**The densities of states near the Fermi level of crystals of four elements**

Calculations with LDA in Elk 10.4.9 provide the densities of states near the Fermi level of 11 crystals of four elements, which are set out in the table below. Structural relaxation had been performed earlier with r2SCAN, and the resulting crystal structures were used as they were. Whereas the other quantities were calculated, the mean atomic mass is obtained directly from the formula of each crystal.

| crystal | structure | mean atomic mass (u) | DOS within 0.2 eV of the Fermi level (states/eV per atom) |
|---|---|---|---|
| ZnBePb2As4 | I-42m | 99 | 0.086 |
| CuBiTeO | P4/nmm | 104 | 0.103 |
| Ni2PtIrSi4 | Pm | 77 | 0.278 |
| Zr2Hf2CN3 | R-3m | 74 | 0.301 |
| ZrHf2WC4 | C2/m | 85 | 0.302 |
| Hf2TaNbN4 | P-6m2 | 86 | 0.344 |
| TaVWN3 | Amm2 | 76 | 0.409 |
| Ta3WSi2Ge2 | Pm | 116 | 0.452 |
| Ti3WSi2Ge2 | Pm | 66 | 0.573 |
| TiPtSiGe | Pmc2_1 | 86 | 0.587 |
| TiCu2AgW | I4mm | 93 | 0.889 |

The mean atomic mass offers little guidance as to the density of states near the Fermi level here, since the two show no clear connection across the table. Within this set, TiCu2AgW has the highest density of states near the Fermi level, at 0.889 states/eV per atom, whereas ZnBePb2As4 has the lowest density of states near the Fermi level, at 0.086 states/eV per atom.